For 8 lithium interstitials I give here the density of states near the Fermi level, defect formation energy and maximum shift of a host atom. The values come from my own calculations with r2SCAN, run in the unnamed code.

| crystal | crystal structure | defect | DOS within 0.4 eV of the Fermi level (states/eV per atom) | defect formation energy (eV) | max. shift of a host atom (Å) |
|---|---|---|---|---|---|
| Ti3AlN4 | P3m1 | Li interstitial, cell of 33 atoms | 0.45 | 1.3 | 0.20 |
| Ba2ZrNbO6 | P4/mmm | Li interstitial, cell of 31 atoms | 0.23 | 1.7 | 0.31 |
| SrCu2O3 | Cmmm | Li interstitial, cell of 37 atoms | 0.30 | -1.3 | 0.15 |
| NaLiGa8 | C2/m | Li interstitial, cell of 31 atoms | 0.18 | -0.2 | 1.28 |
| Si5C3 | P3m1 | Li interstitial, cell of 33 atoms | 0.12 | 0.6 | 0.45 |
| Si3GeC2 | Cmc2_1 | Li interstitial, cell of 25 atoms | 0.17 | 1.5 | 0.11 |
| Ge7Pb | Pmm2 | Li interstitial, cell of 33 atoms | 0.13 | 0.1 | 0.09 |
| Li | fcc | Li interstitial, cell of 37 atoms | 0.44 | 0.7 | 1.20 |

The density of states near the Fermi level ranges from 0.12 states/eV per atom for the Li interstitial in Si5C3 to 0.45 states/eV per atom for the Li interstitial in Ti3AlN4. The maximum shift of a host atom does not follow the density of states near the Fermi level in any clear way here.

I treat the defects as neutral and take their energies for atoms exchanged with the pure elements.